Below are 18 crystals of the NiAs type with their formation energy, lattice parameter a and density. The values come from PET-MAD-S 1.6 calculations in UPET 0.3.1. The mean atomic mass column is obtained from the formula, not from the calculations.

```
crystal	mean atomic mass (u)	formation energy (eV/atom)	a (Å)	density (g/cm³)
TcN	55.50	-0.0151	2.82	9.646
PdBi	157.70	-0.3028	4.29	11.566
PdTe	117.01	-0.3619	4.19	8.873
PdS	69.24	-0.2781	3.61	7.028
AgBi	158.43	0.1435	4.58	10.293
LiAg	57.41	-0.1285	2.88	5.943
InSe	96.90	-0.4837	4.02	6.309
GaP	50.35	0.0145	3.60	4.918
BP	20.89	0.9445	3.06	3.382
PtAs	135.00	-0.2932	3.88	12.630
TiS	39.96	-1.6232	3.28	4.450
InSb	118.29	0.0005	4.27	6.874
NaBi	115.98	0.0456	4.99	6.333
InSn	116.76	0.1253	4.51	6.716
PtSb	158.42	-0.4265	4.18	12.579
PdGe	89.53	-0.3366	3.78	8.761
PdSe	92.70	-0.2955	3.84	8.303
ZnTe	96.49	-0.2381	4.07	6.701
```

The formation energy ranges from -1.6232 eV/atom for TiS to 0.9445 eV/atom for BP. In this table the density and the formation energy show no clear relation. The formation energy decreases steadily down the group in PdS -0.2781 eV/atom, PdSe -0.2955 eV/atom, PdTe -0.3619 eV/atom.